A table of point defects in crystals that contain zinc with distance to the site's neighbours, change in volume per atom and substitution energy

We ran PBEsol in VASP 6.6.1 on 9 point defects in crystals that contain zinc. What came out is the distance to the site's neighbours, change in volume per atom and substitution energy you see in the table.

| crystal | crystal structure | defect | mean distance to neighbours (Å) | change in volume (%) | substitution energy (eV) |
|---|---|---|---|---|---|
| MgZnSiO4 | I2_12_12_1 | In-doped, cell of 28 atoms | 2.1821 | 3.815 | 1.737 |
| ZnSnN2 | R3m | S-doped, cell of 28 atoms | 2.4402 | 4.801 | 0.729 |
| ZnCd5Se6 | R3 | In-doped, cell of 24 atoms | 2.7221 | 1.282 | 0.821 |
| Cu2ZnSnSe4 | I-42m | Ag-doped, cell of 32 atoms | 2.5631 | 1.593 | 0.317 |
| ZnCdO2 | P3m1 | Ag-doped, cell of 36 atoms | 2.1889 | −0.659 | 2.675 |
| ZnSnO3 | R32 | In-doped, cell of 40 atoms | 2.1843 | 0.143 | 1.986 |
| Zn2SeS | P-4m2 | Bi-doped, −0.8% biaxial strain in the (001) plane, cell of 32 atoms | 2.5990 | 1.886 | 3.248 |
| ZnCdSn2O6 | R3 | Bi-doped, cell of 40 atoms | 2.2322 | 1.284 | 2.423 |
| ZnSiAs2 | I-42d | Al-doped, cell of 32 atoms | 2.4378 | 0.547 | −0.020 |

In this set of crystals, the substitution energy and the distance to the site's neighbours don't show a clear connection.